Computed maximum atomic spin moment and maximum gap near the Fermi level of point defects in crystals that contain chlorine

Using CP2K 2026.2 with PBE, we computed the maximum atomic spin moment and maximum gap near the Fermi level of 9 point defects in crystals that contain chlorine. The results are listed in the table. For the geometry, structures that had previously been relaxed with PBEsol were used.

```
crystal      crystal structure                                                                      defect  max. spin moment of an atom (μB)  max. gap near the Fermi level (eV)
Cr3AlCl4O4                   –                           O vacancy (next to 4 Cr), sheet, cell of 23 atoms                             3.104                                 0.7
Na3Li3I2Cl4               P2/m                                  Cl vacancy (site 2 of 2), cell of 23 atoms                             0.312                                 1.3
ZnCl2                    I-42d                                                  Au-doped, cell of 30 atoms                             0.365                                 2.0
Cs2LiInCl6               Fm-3m                                                                     8.33% O                             0.943                                 2.2
Cs2HfCl6                 Fm-3m                                                Hf vacancy, cell of 35 atoms                             0.796                                 2.4
Ba2CuClO2                 R-3m                                                Cu vacancy, cell of 23 atoms                             0.141                                 2.6
Cs2YAgCl6                Fm-3m                                                  Se-doped, cell of 30 atoms                             0.835                                 3.1
Cs2BrCl                 P4/mmm  Cl interstitial, +1.2% biaxial strain in the (001) plane, cell of 33 atoms                             0.375                                 3.1
KCl                  rock salt                                                  Te-doped, cell of 32 atoms                             0.932                                 3.6
```

The maximum gap near the Fermi level ranged from 0.7 eV for the O vacancy in Cr3AlCl4O4 to 3.6 eV for Te-doped KCl. Sorting the crystals by maximum gap near the Fermi level did not bring them into any recognisable order of maximum atomic spin moment.